For 14 crystals of space group R3m, the volume per atom and minimum direct gap were calculated with LDA, using SIESTA 5.4.2, and the results are collected in the following table. The column of mean atomic mass is obtained from the formula of each crystal rather than from the calculations.

```
crystal	volume per atom (Å³)	mean atomic mass (u)	minimum direct gap (eV)
MgHg2PbTe4	36.07	142.9	0.5
Cd5Se4S	26.76	91.0	0.6
MgAlInO4	10.99	32.9	2.9
ScGaIn2N4	11.25	50.0	1.4
AlGaIn2N4	12.93	47.8	0.5
Y3Sc3InN7	12.45	43.9	0.9
AlInAs2	25.16	72.9	0.7
GaAl3As4	22.64	56.3	1.2
InS	25.00	73.4	0.7
PbZrO3	14.17	69.3	2.9
Pb4Te2SeS	29.70	149.4	0.5
Si3Ge	20.57	39.2	1.1
MgPbS2	27.54	73.9	1.6
ScBN2	9.57	20.9	2.5
```

In general, the volume per atom increases with the mean atomic mass, although the correspondence is not strict. ScGaIn2N4 departs from this trend. Its mean atomic mass is higher than that of Si3Ge (50.0 u against 39.2 u), yet its volume per atom is smaller (11.25 Å³ against 20.57 Å³). Within this set, the largest volume per atom belongs to MgHg2PbTe4 (36.07 Å³), while the smallest volume per atom is found for ScBN2 (9.57 Å³).